### Crystals that contain antimony and their calculated maximum zone-centre phonon frequency without LO shift, minimum optical phonon frequency, volume per atom and formation energy

Calculated maximum zone-centre phonon frequency without LO shift, minimum optical phonon frequency, volume per atom and formation energy for 12 crystals that contain antimony are given in the table. The calculations used PBEsol+D3 as implemented in SIESTA.

```
crystal      structure  max. phonon at Γ, no LO shift (cm⁻¹)  min. optical phonon at Γ (cm⁻¹)  volume per atom (Å³)  formation energy (eV/atom)
BSbO4           P6_422                                  1042                          -164.29                  14.6                      -1.394
Sr2Sb2S3O2        C2/m                                   612                            69.00                  20.9                      -1.808
AlGa3Sb2P2        Amm2                                   417                            41.39                  24.2                      -0.210
Al2SbAs           P3m1                                   363                            52.95                  26.0                      -0.235
BiSbS3             R3m                                   280                            56.62                  23.9                      -0.446
GaIn3Sb2As2      P-4m2                                   223                            40.29                  29.9                      -0.144
GaIn2Sb3         I-4m2                                   208                            35.00                  32.5                      -0.079
GaSbTeSe2          R3m                                   204                            62.75                  24.7                      -0.277
BiSbSe3            R3m                                   200                            54.27                  26.8                      -0.350
InSbTeSe2          R3m                                   192                            61.42                  26.5                      -0.332
BiSbTeSe2          R3m                                   187                            59.05                  28.2                      -0.261
BiSbTe3            R3m                                   162                            49.13                  32.2                      -0.183
```

Crystals with a higher formation energy tend to have a larger volume per atom as well, although the trend is not strict. This does not hold for AlGa3Sb2P2 and BiSbSe3. Although the formation energy of AlGa3Sb2P2 is higher (-0.210 eV/atom compared with -0.350 eV/atom), its volume per atom is smaller (24.2 Å³ compared with 26.8 Å³).

Sr2Sb2S3O2 shows the lowest formation energy (-1.808 eV/atom), and GaIn2Sb3 the highest (-0.079 eV/atom). Going down the group in the series BiSbS3 -0.446 eV/atom, BiSbSe3 -0.350 eV/atom, BiSbTe3 -0.183 eV/atom, the formation energy increases at every step.

Any negative entry among the phonon frequencies represents an imaginary mode. Its presence means that this form of the structure is not stable.